# Calculated formation energy, mean nearest-neighbour distance and density of crystals that contain indium

The following table covers 13 crystals that contain indium. Their formation energy, mean nearest-neighbour distance and density are not measured values but results of PBE+D3(BJ) calculations that I carried out with VASP.

```
crystal            formation energy (eV/atom)  mean nearest-neighbour distance (Å)  density (g/cm³)
In4Au3Sn (P4mm)                         −0.09                                 2.99            11.06
In2Te3 (R-3m)                           −0.25                                 2.95             6.78
Sc2In2Te3 (R-3m)                        −0.37                                 2.95             5.65
InTe (C2/m)                             −0.27                                 2.88             6.59
In2Ag2HgS5 (P3m1)                       −0.21                                 2.47             5.18
Ga4In2Se3S3 (Cm)                        −0.58                                 2.42             4.75
GaInS3 (R3c)                            −0.64                                 2.42             4.65
In3B5Sb8 (P3m1)                          0.44                                 2.39             6.72
GaIn2As2N (I-4m2)                       −0.03                                 2.35             5.85
InB6Sb7 (Fmm2)                           0.89                                 2.18             5.42
AlIn2N3 (P-6m2)                          0.23                                 1.99             4.57
InB2N3 (Cm)                             −0.36                                 1.64             4.62
InB5N6 (Amm2)                           −0.55                                 1.50             3.33
```

Where one crystal has a larger mean nearest-neighbour distance than another, its density is in most cases higher too. Sc2In2Te3 does not fit this tendency: its mean nearest-neighbour distance is larger than that of In3B5Sb8 (2.95 Å against 2.39 Å), yet its density is lower (5.65 g/cm³ against 6.72 g/cm³). A similar mean nearest-neighbour distance need not mean a similar density. In4Au3Sn and Sc2In2Te3 have mean nearest-neighbour distances of 2.99 Å and 2.95 Å, but densities of 11.06 g/cm³ and 5.65 g/cm³.